**Surface energy, band gap and mean nearest-neighbour distance calculated for films that contain yttrium**

The table below gives surface energy, band gap and mean nearest-neighbour distance for 8 films that contain yttrium. All values were obtained from r2SCAN calculations carried out in VASP.

| crystal | crystal structure | film | surface energy (J/m²) | band gap (eV) | mean nearest-neighbour distance (Å) |
|---|---|---|---|---|---|
| YClO(100) | P4/nmm | 5.8 Å | 1.0 | 4.406 | 2.400 |
| YSn3(111) | Cu3Au type | 13.4 Å | 0.4 | 0.000 | 3.142 |
| YOF(100) | P4/nmm | 5.7 Å | 1.3 | 3.875 | 2.238 |
| LuYO3(11-20) | P3m1 | 5.5 Å | 1.7 | 2.574 | 2.130 |
| YSc4N5(100) | C2/m | 13.9 Å | 3.1 | 0.576 | 2.156 |
| YB2(11-20) | P6/mmm | 6.5 Å | 2.0 | 0.000 | 1.923 |
| YN(001) | rock salt | 22.1 Å | 1.1 | 0.566 | 2.405 |
| YIr(110) | CsCl type | 9.6 Å | 1.6 | 0.000 | 2.880 |

Crystals with a higher surface energy tend to have a smaller mean nearest-neighbour distance, although the trend is not strict. YIr(110) runs against this trend. Its surface energy is higher than that of YClO(100) (1.6 J/m² against 1.0 J/m²), yet its mean nearest-neighbour distance is larger (2.880 Å against 2.400 Å). The largest mean nearest-neighbour distance in the table belongs to YSn3(111) (3.142 Å), and the smallest to YB2(11-20) (1.923 Å).